Each row of the table is one of 11 crystals of space group F-43m, and the columns give the lattice parameter a and band gap. These values were obtained by calculation with MS2 in GPAW.

| crystal | a (Å) | band gap (eV) |
|---|---|---|
| Li2GaAu | 6.15 | 0.00 |
| ZrSiO4 | 8.25 | 5.23 |
| HfSiO4 | 8.24 | 5.12 |
| SiGeO4 | 7.72 | 4.46 |
| Li2GaPd | 6.03 | 0.00 |
| LiMg2Ge | 6.69 | 0.00 |
| Li2GaPt | 6.00 | 0.00 |
| HfMnIrGe | 6.14 | 0.38 |
| TiSiO4 | 7.93 | 4.48 |
| LiCd2Ge | 6.71 | 0.00 |
| TiMnIrGe | 5.96 | 0.59 |

- In TiSiO4 4.48 eV, ZrSiO4 5.23 eV, HfSiO4 5.12 eV, a single element moves down its group at each step, yet the band gap goes up at some steps and down at others.
- Sort the rows by band gap and the lattice parameter a mostly climbs along with it, so a larger band gap usually means a larger lattice parameter a.
- TiMnIrGe and Li2GaAu run against this tendency. TiMnIrGe has the larger band gap of the two (0.59 eV and 0.00 eV), while its lattice parameter a is smaller (5.96 Å and 6.15 Å).
- Splitting the table helps here. Crystals that contain oxygen, 4 in all, average 4.82 eV in band gap, and the rest average 0.14 eV.